Calculated values of volume per atom, shear modulus and minimum optical phonon frequency follow for 11 crystals that contain copper. Method: SevenNet-0. Program: SevenNet.

| crystal | structure | volume per atom (Å³) | shear modulus (GPa) | min. optical phonon at Γ (cm⁻¹) |
|---|---|---|---|---|
| Co9Cu5 | Amm2 | 11.172 | 49 | 80.6 |
| CoNiCu2 | I-4m2 | 11.385 | 46 | 141.7 |
| Co2CuRu | Cm | 11.940 | 36 | 96.1 |
| TiAlCoCu | P4mm | 13.128 | 38 | 127.0 |
| NiCu7Ag2Pt2 | Pmmm | 13.334 | 41 | 56.6 |
| GaInCuAgO4 | P3m1 | 13.373 | 31 | 32.5 |
| ScInCu2O4 | C2/m | 13.678 | 32 | 59.3 |
| Al2CuPt | Cm | 14.322 | 28 | 95.1 |
| CaCu2Se2 | P-3m1 | 19.937 | 13 | 44.1 |
| Zr6CuAu2 | C2/m | 20.854 | 19 | 55.1 |
| LiCuAgSe2 | C2/m | 22.209 | 15 | −36.5 |

The trend is negative. Crystals whose minimum optical phonon frequency is higher usually show a smaller volume per atom. TiAlCoCu and Co9Cu5 do not fit. With 127.0 cm⁻¹ against 80.6 cm⁻¹, TiAlCoCu has the higher minimum optical phonon frequency. Its volume per atom, 13.128 Å³, is nonetheless larger than that of Co9Cu5, 11.172 Å³.

For crystals that contain silver (3 of them), the average minimum optical phonon frequency is 17.5 cm⁻¹. For the others it is 87.4 cm⁻¹. The minimum optical phonon frequency of CoNiCu2 is the highest in the set (141.7 cm⁻¹). The minimum optical phonon frequency of LiCuAgSe2 is the lowest (−36.5 cm⁻¹). Read negative values as imaginary frequencies. Any such value means this form of the structure is not stable.